# Calculated values of band gap and volume per atom for a set of crystals that contain gallium

We ran r2SCAN+D3(BJ) calculations in VASP for 9 crystals that contain gallium, and the table shows the resulting band gap and volume per atom.

```
crystal	band gap (eV)	volume per atom (Å³)
GaS (R3m)	1.894	21.42
Ga2SeS (P-3m1)	1.734	22.96
GaCuI4 (P2/m)	0.000	31.02
GaAlAs2 (Cm)	1.499	22.51
GaSe (P-6m2)	1.456	24.54
GaInTe2 (P-6m2)	0.627	33.16
GaIn3Se3S (Cm)	0.950	27.48
GaAlAs2 (Pmn2_1)	1.741	22.51
GaTe (NiAs type)	0.000	24.97
```

If you sort by volume per atom, GaInTe2 comes out on top with 33.16 Å³, while GaS sits at the bottom with 21.42 Å³. Crystals with a larger band gap tend to have a smaller volume per atom, though not in every case. One exception is GaInTe2. Its band gap is larger than that of GaTe (0.627 eV against 0.000 eV), yet its volume per atom is larger (33.16 Å³ against 24.97 Å³).